Below are the Young's modulus and bulk modulus of 13 crystals that contain oxygen. They were calculated with UPET 0.3.1, using PET-OMAD-S.

| crystal | Young's modulus (GPa) | bulk modulus (GPa) |
|---|---|---|
| Ca3ZnO4 (Pm-3m) | 188.0 | 119.8 |
| ReWO6 (Cmmm) | 279.8 | 182.7 |
| Li2TaNbO6 (R-3) | 221.7 | 140.0 |
| Bi4TeSeO4 (Cmmm) | 78.8 | 79.5 |
| SrCd3O4 (Pm-3m) | 146.2 | 123.8 |
| MoTe3O12 (R-3) | 196.1 | 102.8 |
| VInO4 (Cmcm) | 106.5 | 81.5 |
| ZrO2 (Pnma) | 65.5 | 115.7 |
| AlGa3O6 (R3) | 271.0 | 218.0 |
| ZrSnO3 (cubic perovskite) | 189.3 | 163.8 |
| Zn2GeSnO6 (R3) | 224.2 | 195.6 |
| ZnCdW2O8 (P2) | 107.3 | 132.2 |
| ReWO6 (P4/mbm) | 295.3 | 167.5 |

At 218.0 GPa, AlGa3O6 showed the highest bulk modulus of the table. Bi4TeSeO4 showed the lowest bulk modulus, at 79.5 GPa. As a tendency, the bulk modulus was higher for crystals with a higher Young's modulus.

One exception was MoTe3O12: its Young's modulus was higher than that of ZnCdW2O8 (196.1 GPa against 107.3 GPa), yet its bulk modulus was lower (102.8 GPa against 132.2 GPa). A similar Young's modulus did not mean a similar bulk modulus: Li2TaNbO6 and Zn2GeSnO6 had 221.7 GPa and 224.2 GPa, yet 140.0 GPa and 195.6 GPa.